**Crystals of three elements: calculated densities of states near the Fermi level**

The densities of states near the Fermi level shown here for 16 crystals of three elements were obtained by calculation, with WC as the method and FLEUR as the program. Before these calculations, the structures had been relaxed with a different method, PBEsol. The mean atomic mass in the table is taken from the formula rather than from the calculations.

| crystal | structure | mean atomic mass (u) | DOS within 0.2 eV of the Fermi level (states/eV per atom) |
|---|---|---|---|
| VNi2Sn | Heusler | 72 | 1.2 |
| AlPtRu | Cmcm | 108 | 0.9 |
| Ti4AlGa3 | Pmmm | 53 | 0.8 |
| ScHfIr4 | F-43m | 165 | 0.7 |
| Y2GaAg | P4/mmm | 89 | 0.7 |
| Ti3WSi4 | Pmmm | 55 | 0.6 |
| Ti2SnC | P6_3/mmc | 57 | 0.5 |
| Co2RuSi6 | Immm | 43 | 0.4 |
| CaZn4Cu | Cmmm | 61 | 0.4 |
| ZrTaSi2 | Pmc2_1 | 82 | 0.4 |
| NbGaS4 | R-3m | 48 | 0.4 |
| Hf2Ti3N5 | R-3m | 57 | 0.4 |
| Ta3Nb2C5 | C2/m | 79 | 0.3 |
| TaNbC | P2/m | 95 | 0.3 |
| TiAl6W | C2/m | 49 | 0.2 |
| Si2GeSn | R3m | 62 | 0.1 |

The highest density of states near the Fermi level in the table belongs to VNi2Sn, at 1.2 states/eV per atom, and the lowest to Si2GeSn, at 0.1 states/eV per atom. Knowing the density of states near the Fermi level of a crystal in this table tells us little about its mean atomic mass.